**Effective electron masses of crystals that contain gallium**

I ran PBE+D3(BJ) calculations in Quantum ESPRESSO 7.5 for 11 crystals that contain gallium. The table gives their effective electron masses. Before these calculations, the structures were relaxed with PBEsol. Unlike the other columns, the mean atomic mass is fixed by the formula.

| crystal | structure | mean atomic mass (u) | electron mass (mₑ) |
|---|---|---|---|
| AlGaSbAs | R3m | 73 | 0.083 |
| GaInO3 | R3c | 47 | 0.189 |
| GaAlN2 | P3m1 | 31 | 0.239 |
| AlGa2InO6 | R3 | 38 | 0.257 |
| Al2GaInO6 | R3 | 33 | 0.303 |
| GaP | zinc blende | 50 | 0.308 |
| LuAlGa2O6 | Cm | 44 | 0.328 |
| Ga2SiGeO7 | Cm | 32 | 0.330 |
| Cs2NaGaCl6 | R-3m | 57 | 0.771 |
| Cs4NaLiGa2Cl12 | R3m | 56 | 0.787 |
| Cs2LiGaCl6 | R-3m | 56 | 0.806 |

Sorting by mean atomic mass doesn't bring the effective electron mass into any clear order. Cs2LiGaCl6 comes out with the largest effective electron mass, 0.806 mₑ. At the other end is AlGaSbAs, with 0.083 mₑ.